The values in this table were calculated, not taken from elsewhere: effective electron mass and band gap for 13 crystals that contain strontium, from PBE runs in FLEUR MaX-R8.1. The structures were not relaxed in these runs, as that had already been done with PBEsol. The mean atomic mass did not need a calculation and simply followed from the chemical formula.

| crystal | structure | mean atomic mass (u) | electron mass (mₑ) | band gap (eV) |
|---|---|---|---|---|
| SrMg2N2 | P-3m1 | 32.8 | 0.201 | 1.890 |
| SrGa2As2 | P2_1/c | 75.4 | 0.321 | 1.014 |
| SrS | rock salt | 59.8 | 0.412 | 2.442 |
| SrLaGaO4 | I4mm | 51.5 | 0.691 | 3.346 |
| CsSrI3 | cubic perovskite | 120.2 | 0.335 | 3.726 |
| SrMgSe2 | R-3m | 67.5 | 0.407 | 2.278 |
| SrAlGeH | P3m1 | 47.1 | 0.228 | 0.589 |
| SrLi4Se2Br2 | P4/mmm | 48.1 | 0.663 | 2.670 |
| CsSr2AsCl2 | P-6m2 | 75.7 | 0.292 | 0.556 |
| SrMgGe | half-Heusler | 61.5 | 0.088 | 0.838 |
| BaSrF4 | P4/mmm | 50.2 | 0.556 | 6.616 |
| Sr2ZnN2 | I4/mmm | 53.7 | 0.345 | 0.861 |
| Sr3PCl3 | Pm-3m | 57.2 | 0.429 | 1.577 |

Crystals with a larger band gap mostly had a larger effective electron mass as well. CsSrI3 and Sr3PCl3 did not fit this. The band gap of CsSrI3 was larger (3.726 eV against 1.577 eV), but its effective electron mass was smaller, 0.335 mₑ against 0.429 mₑ. The comparison of SrMg2N2 with Sr2ZnN2 was one more case that did not follow the trend. The band gap was larger for SrMg2N2, at 1.890 eV compared with 0.861 eV for Sr2ZnN2, yet the effective electron mass of SrMg2N2 was smaller, at 0.201 mₑ compared with 0.345 mₑ.

Measured band gaps are usually larger than those calculated with PBE. Calculations of this kind did not show whether all of these crystals can be made, and some of them exist only on paper.